The following table holds calculated outward shift of the neighbours and density of states near the Fermi level for 9 point defects in crystals that contain aluminium. VASP 6.6.1 was used with PBE for all of them.

| crystal | crystal structure | defect | mean outward shift of neighbours (Å) | DOS within 0.4 eV of the Fermi level (states/eV per atom) |
|---|---|---|---|---|
| Al4CuIrRu2 | Pmmm | Al-on-Ir antisite, cell of 32 atoms | 0.09 | 0.32 |
| AlCuPt2 | P4/mmm | Cu vacancy, cell of 31 atoms | −0.03 | 0.27 |
| AlFe2B2 | Cmmm | Al-on-Fe antisite, cell of 25 atoms | 0.06 | 0.40 |
| Al5CuMo2 | P4/mmm | Cu vacancy, cell of 31 atoms | −0.02 | 0.22 |
| TiAl2 | I4_1/amd | Ti-on-Al antisite (next to 8 Al and 4 Ti), cell of 24 atoms | 0.00 | 0.59 |
| Hf2Al3Cu | R-3m | Cu-on-Al antisite, cell of 24 atoms | −0.05 | 0.76 |
| ZrAlB4 | Pmmm | Zr-on-Al antisite, cell of 24 atoms | 0.03 | 0.17 |
| Al3InCu2 | Fmm2 | In-on-Cu antisite, cell of 36 atoms | 0.16 | 0.33 |
| Nb2AlC | P6_3/mmc | Nb-on-Al antisite, cell of 32 atoms | 0.02 | 0.43 |

In this table the outward shift of the neighbours and the density of states near the Fermi level show no clear relation. The In-on-Cu antisite in Al3InCu2 has the largest outward shift of the neighbours, with 0.16 Å. The Cu-on-Al antisite in Hf2Al3Cu has the smallest, with −0.05 Å.